## Summary of mean nearest-neighbour distance, lattice parameter b and maximum zone-centre phonon frequency without LO shift across crystals of space group Pmmn that contain nitrogen

For 7 crystals of space group Pmmn that contain nitrogen, the table lists mean nearest-neighbour distance, lattice parameter b and maximum zone-centre phonon frequency without LO shift. These are calculated values, obtained with MACE-MPA-0 in MACE. The mean atomic masses come straight from the chemical formulae rather than from the calculations.

```
crystal  mean nearest-neighbour distance (Å)  mean atomic mass (u)  b (Å)  max. phonon at Γ, no LO shift (cm⁻¹)
HfNbN2                                 2.231                    75  5.399                                   612
HfVN2                                  2.151                    64  5.264                                   549
CrAl2N3                                2.018                    25  4.032                                   655
YAlN2                                  2.131                    36  4.784                                   598
HfMoN2                                 2.181                    76  5.424                                   458
Zr2HfN3                                2.267                    67  4.585                                   478
TiAlN2                                 2.041                    26  4.104                                   658
```

In most cases a larger lattice parameter b goes with a higher mean atomic mass, although there are exceptions. Take HfVN2 and Zr2HfN3, which do not fit: the lattice parameter b of HfVN2 is larger (5.264 Å, against 4.585 Å for Zr2HfN3), whilst its mean atomic mass is lower (64 u, against 67 u). HfMoN2 has the largest lattice parameter b in the table, at 5.424 Å, and CrAl2N3 the smallest, at 4.032 Å. If you take the 3 crystals that contain aluminium, their mean lattice parameter b comes to 4.307 Å, against 5.168 Å for the remainder.